Elastic constant C44, density, elastic constant C13 and minimum optical phonon frequency of crystals of space group R-3m: calculated values

Calculations with PET-OMat-S in UPET 0.3.1 were made for 9 crystals of space group R-3m, and the elastic constant C44, density, elastic constant C13 and minimum optical phonon frequency obtained from them are listed below.

<table>
<tr><th>crystal</th><th>C44 (GPa)</th><th>density (g/cm³)</th><th>C13 (GPa)</th><th>min. optical phonon at Γ (cm⁻¹)</th></tr>
<tr><td>NbMoN2</td><td>148</td><td>8.5</td><td>273</td><td>-242.30</td></tr>
<tr><td>YInP2</td><td>21</td><td>5.0</td><td>47</td><td>84.98</td></tr>
<tr><td>CoAgW4</td><td>10</td><td>15.2</td><td>123</td><td>-61.96</td></tr>
<tr><td>MgAl4</td><td>31</td><td>2.5</td><td>50</td><td>92.81</td></tr>
<tr><td>Co2Ni2Ru</td><td>94</td><td>9.6</td><td>89</td><td>88.06</td></tr>
<tr><td>Cs2ZrFe3F12</td><td>16</td><td>3.8</td><td>17</td><td>-174.23</td></tr>
<tr><td>CsLaCl4</td><td>12</td><td>3.3</td><td>14</td><td>41.34</td></tr>
<tr><td>Fe2Ni2AsP</td><td>75</td><td>7.4</td><td>126</td><td>140.05</td></tr>
<tr><td>GeSnN2</td><td>0</td><td>7.2</td><td>86</td><td>-133.81</td></tr>
</table>

The elastic constant C13 ranged from 14 GPa for CsLaCl4 to 273 GPa for NbMoN2. The density and the elastic constant C13 went largely together: a higher density usually came with a higher elastic constant C13. An exception was found in CoAgW4 and NbMoN2. Although the density was higher for CoAgW4 (15.2 g/cm³) than for NbMoN2 (8.5 g/cm³), the elastic constant C13 of CoAgW4 was lower: 123 GPa against 273 GPa. In the table of phonon frequencies, a negative entry stood for an imaginary frequency, and such a frequency showed that the structure was not stable in this form.